### Calculated band gap, effective hole mass and effective electron mass, crystals that contain phosphorus

For 16 crystals that contain phosphorus I ran PBEsol calculations in GPAW. The table gives the resulting band gap, effective hole mass and effective electron mass. Structural relaxation was done separately, with PBE. The mean atomic mass column comes straight from the formula.

```json
[
  {"crystal": "GePSe3 (P2_1/c)", "band gap (eV)": 1.3, "hole mass (mₑ)": 0.972, "electron mass (mₑ)": 0.71, "mean atomic mass (u)": 68.10},
  {"crystal": "K4Si7Sn5P12 (Pm)", "band gap (eV)": 1.1, "hole mass (mₑ)": 3.144, "electron mass (mₑ)": 0.44, "mean atomic mass (u)": 47.08},
  {"crystal": "AlGa4P5 (I-4)", "band gap (eV)": 1.6, "hole mass (mₑ)": 0.226, "electron mass (mₑ)": 0.33, "mean atomic mass (u)": 46.07},
  {"crystal": "LiMgP (Pnma)", "band gap (eV)": 0.5, "hole mass (mₑ)": 0.325, "electron mass (mₑ)": 0.31, "mean atomic mass (u)": 20.74},
  {"crystal": "B4SbP3 (P-43m)", "band gap (eV)": 0.8, "hole mass (mₑ)": 0.292, "electron mass (mₑ)": 0.29, "mean atomic mass (u)": 32.24},
  {"crystal": "Al4SbAs2P (P3m1)", "band gap (eV)": 0.4, "hole mass (mₑ)": 0.261, "electron mass (mₑ)": 0.16, "mean atomic mass (u)": 51.31},
  {"crystal": "Al2Ga3In3P8 (C2)", "band gap (eV)": 1.3, "hole mass (mₑ)": 0.207, "electron mass (mₑ)": 0.11, "mean atomic mass (u)": 53.46},
  {"crystal": "Al6Sb3As2P (Cm)", "band gap (eV)": 0.3, "hole mass (mₑ)": 0.189, "electron mass (mₑ)": 0.10, "mean atomic mass (u)": 59.00},
  {"crystal": "Al2In2AsP3 (Cm)", "band gap (eV)": 0.9, "hole mass (mₑ)": 0.185, "electron mass (mₑ)": 0.09, "mean atomic mass (u)": 56.43},
  {"crystal": "Al2Ga4As3P3 (Cm)", "band gap (eV)": 0.9, "hole mass (mₑ)": 0.215, "electron mass (mₑ)": 0.09, "mean atomic mass (u)": 54.21},
  {"crystal": "Ga6AsP5 (C2)", "band gap (eV)": 1.3, "hole mass (mₑ)": 0.173, "electron mass (mₑ)": 0.09, "mean atomic mass (u)": 54.01},
  {"crystal": "Ga4AsP3 (Cm)", "band gap (eV)": 1.1, "hole mass (mₑ)": 0.175, "electron mass (mₑ)": 0.08, "mean atomic mass (u)": 55.84},
  {"crystal": "AlGa2As2P (Imm2)", "band gap (eV)": 0.9, "hole mass (mₑ)": 0.149, "electron mass (mₑ)": 0.07, "mean atomic mass (u)": 57.87},
  {"crystal": "Ga5SbP4 (Imm2)", "band gap (eV)": 0.5, "hole mass (mₑ)": 0.277, "electron mass (mₑ)": 0.07, "mean atomic mass (u)": 59.43},
  {"crystal": "Al2Ga4Sb2AsP3 (Cm)", "band gap (eV)": 0.4, "hole mass (mₑ)": 0.140, "electron mass (mₑ)": 0.06, "mean atomic mass (u)": 62.02},
  {"crystal": "Ga7InAs3P5 (Cm)", "band gap (eV)": 0.7, "hole mass (mₑ)": 0.126, "electron mass (mₑ)": 0.05, "mean atomic mass (u)": 61.41}
]
```

The effective electron mass is largest for GePSe3, with 0.71 mₑ, and smallest for Ga7InAs3P5, with 0.05 mₑ. Where the effective hole mass is larger, the effective electron mass is mostly larger as well. One exception: Ga5SbP4 has a larger effective hole mass than Al6Sb3As2P, 0.277 mₑ against 0.189 mₑ, but its effective electron mass is smaller, 0.07 mₑ against 0.10 mₑ. The 9 crystals that contain arsenic have a mean effective electron mass of 0.09 mₑ. The others average 0.32 mₑ.

Whether each of these crystals can be made is open. Calculations of this kind do not answer it, and some crystals are purely theoretical.